## Calculated values of degree of spin polarisation near the Fermi level, mean nearest-neighbour distance and density of states near the Fermi level for crystals that contain chromium

The degree of spin polarisation near the Fermi level, mean nearest-neighbour distance and density of states near the Fermi level of 9 crystals that contain chromium are listed in the table below. All values were calculated with PBE in the unnamed plane-wave code.

```
crystal     structure  degree of spin polarisation (%)  mean nearest-neighbour distance (Å)  DOS within 0.2 eV of the Fermi level (states/eV per atom)
CrSb        NiAs type                               31                                 2.74                                                       0.56
CrSb2            Pnnm                                7                                 2.72                                                       0.48
KCr2As2        I4/mmm                               34                                 2.67                                                       0.43
Ti4CrFe2Ir        R3m                               32                                 2.55                                                       0.61
Cr3Fe3Ge2       P-6m2                                5                                 2.49                                                       0.85
ZrCrN2          P-3m1                               40                                 2.17                                                       0.32
ZrNbCrN3         I4mm                                4                                 2.09                                                       0.39
Cr3FeC4          Pmmm                                1                                 2.03                                                       0.75
VCrO3             R3c                              100                                 1.96                                                       0.50
```

The largest mean nearest-neighbour distance in the table is found for CrSb (2.74 Å), and the smallest mean nearest-neighbour distance for VCrO3 (1.96 Å). A clear correlation between degree of spin polarisation near the Fermi level and mean nearest-neighbour distance is not found in the present data.